Computed mean nearest-neighbour distance, formation energy and band gap for crystals of space group I-4

Below are 6 crystals of space group I-4, each with its mean nearest-neighbour distance, formation energy and band gap as calculated with rSCAN in GPAW 26.7.0.

```
crystal      mean nearest-neighbour distance (Å)  formation energy (eV/atom)  band gap (eV)
AlGaTe5                                     2.70                      −0.354          1.496
ZnAlGaSiAs4                                 2.40                      −0.413          1.595
AlGaSe5                                     2.46                      −0.568          1.942
LaScNb2O8                                   1.94                      −3.366          3.982
LaScTaNbO8                                  1.95                      −3.390          4.033
LaScTa2O8                                   1.96                      −3.413          4.299
```

AlGaTe5 marks the lower end of the band gap values with 1.496 eV, and LaScTa2O8 the upper end with 4.299 eV. In this table the band gap falls strictly as the formation energy rises, so the two orders run exactly opposite.